Table of density of states near the Fermi level and mean nearest-neighbour distance for films that contain titanium

For 10 films that contain titanium, the density of states near the Fermi level and mean nearest-neighbour distance were computed with PBEsol using GPAW, and the results are collected in the following table.

<table>
<tr><th>crystal</th><th>crystal structure</th><th>film</th><th>DOS within 0.2 eV of the Fermi level (states/eV per atom)</th><th>mean nearest-neighbour distance (Å)</th></tr>
<tr><td>TiS(11-20)</td><td>WC type</td><td>9.7 Å</td><td>0.901</td><td>2.42</td></tr>
<tr><td>YTi2S4I(101)</td><td>P4/mmm</td><td>12.4 Å</td><td>0.468</td><td>2.40</td></tr>
<tr><td>Ti2Al3Co(110)</td><td>P4mm</td><td>8.2 Å</td><td>0.894</td><td>2.54</td></tr>
<tr><td>TiSi(100)</td><td>Cmmm</td><td>7.2 Å</td><td>0.687</td><td>2.62</td></tr>
<tr><td>Ti2CO(11-20)</td><td>R-3m</td><td>6.0 Å</td><td>0.570</td><td>2.03</td></tr>
<tr><td>Ti2CN(010)</td><td>Cmmm</td><td>10.6 Å</td><td>0.328</td><td>2.06</td></tr>
<tr><td>TiFeSb(110)</td><td>half-Heusler</td><td>4.2 Å</td><td>0.852</td><td>2.20</td></tr>
<tr><td>TiAl2N3(010)</td><td>Pmmn</td><td>6.1 Å</td><td>0.166</td><td>2.01</td></tr>
<tr><td>ZrTiCu(001)</td><td>–</td><td>11 Å, Ti at the surface</td><td>1.024</td><td>2.69</td></tr>
<tr><td>Ti2Si3Ge(001)</td><td>P2/c</td><td>4.3 Å</td><td>0.788</td><td>2.49</td></tr>
</table>

When the crystals are compared in pairs, the one with the larger mean nearest-neighbour distance usually also has the higher density of states near the Fermi level. Compare TiSi(100) and TiS(11-20): the mean nearest-neighbour distance is larger for TiSi(100) (2.62 Å against 2.42 Å), whereas the density of states near the Fermi level of TiSi(100) is lower (0.687 states/eV per atom against 0.901 states/eV per atom). This does not follow the tendency. The mean nearest-neighbour distances range from 2.01 Å for TiAl2N3(010) to 2.69 Å for ZrTiCu(001).